# Density of states near the Fermi level and work function in films with (010) faces

The table lists the density of states near the Fermi level and work function of 7 films with (010) faces. All values were calculated with BLYP in SIESTA. The crystal structures had been relaxed with PBE before these calculations.

```
crystal       crystal structure    film  DOS within 0.2 eV of the Fermi level (states/eV per atom)  work function (eV)
Nb2CS(010)                 Imm2   4.8 Å                                                        0.7                3.79
TiVSi4(010)                Amm2   3.5 Å                                                        1.2                3.98
Al2NiCu(010)                 Cm   8.7 Å                                                        0.4                3.79
Mo2C(010)                  Pbcn  12.1 Å                                                        0.6                3.47
ZrHfSi2(010)             Pmc2_1  15.9 Å                                                        0.6                3.19
PtRu2(010)                 Immm   3.8 Å                                                        1.8                4.65
NbW(010)                   Cmmm   9.1 Å                                                        0.9                3.73
```

In most cases, a larger work function comes with a higher density of states near the Fermi level. An exception is Al2NiCu(010). Its work function of 3.79 eV is larger than the 3.47 eV of Mo2C(010). Its density of states near the Fermi level of 0.4 states/eV per atom is lower than the 0.6 states/eV per atom of Mo2C(010). Of all crystals here, PtRu2(010) has the largest work function, with 4.65 eV. At the other end is ZrHfSi2(010), with 3.19 eV.